# Mean nearest-neighbour distance and surface energy of films that contain rhodium

The 9 films that contain rhodium in the following table were each treated with CHGNet 0.3.0 in the chgnet package, and the table shows the calculated mean nearest-neighbour distance and surface energy.

```
crystal        crystal structure    film  mean nearest-neighbour distance (Å)  surface energy (J/m²)
Rh3Te4(001)                 C2/m  17.8 Å                                 2.62                   0.49
MnRhP4(110)                 P2/m   7.3 Å                                 2.24                   0.56
RhPb(10-10)               P6/mmm  11.4 Å                                 2.74                   0.76
MnRh2Ge(110)             Heusler   6.4 Å                                 2.57                   0.82
RhGe(001)                   Pnma   6.5 Å                                 2.48                   0.83
NdRh2Si2(100)             I4/mmm   4.0 Å                                 2.53                   1.03
Hf2VRh(110)               P4/mmm   4.5 Å                                 2.73                   1.26
PtRh(11-20)                 R-3m   8.2 Å                                 2.65                   1.53
CoRh(11-20)                 R-3m   4.0 Å                                 2.46                   1.90
```

The highest surface energy here is that of CoRh(11-20), 1.90 J/m², and the lowest is found for Rh3Te4(001), 0.49 J/m². Knowing the surface energy of a crystal in this table tells us little about its mean nearest-neighbour distance.